The values in this table come from r2SCAN calculations in the unnamed plane-wave code and cover the elastic constant C13, lattice parameter c and band gap of 6 crystals of space group P6_3cm that contain oxygen.

```
crystal	C13 (GPa)	c (Å)	band gap (eV)
Li8TiO6	46.5	10.7202	4.63
Li8GeO6	46.5	10.6694	4.39
ScGaO3	141.8	11.5069	3.93
YGaO3	144.4	11.6226	3.67
LuGaO3	146.4	11.6144	3.35
Li8SnO6	44.1	10.7538	3.02
```

Ranking the crystals by elastic constant C13 and by lattice parameter c gives broadly similar orders, with a higher elastic constant C13 usually meaning a larger lattice parameter c. Counter to this tendency, the lattice parameter c of Li8GeO6 (10.6694 Å) is smaller than that of Li8SnO6 (10.7538 Å), even though the elastic constant C13 of Li8GeO6 is higher (46.5 GPa vs 44.1 GPa). Among the 3 crystals that contain gallium, the mean elastic constant C13 is 144.2 GPa, against 45.7 GPa for all other entries. LuGaO3 has the highest elastic constant C13 in the table, at 146.4 GPa, and Li8SnO6 the lowest, at 44.1 GPa.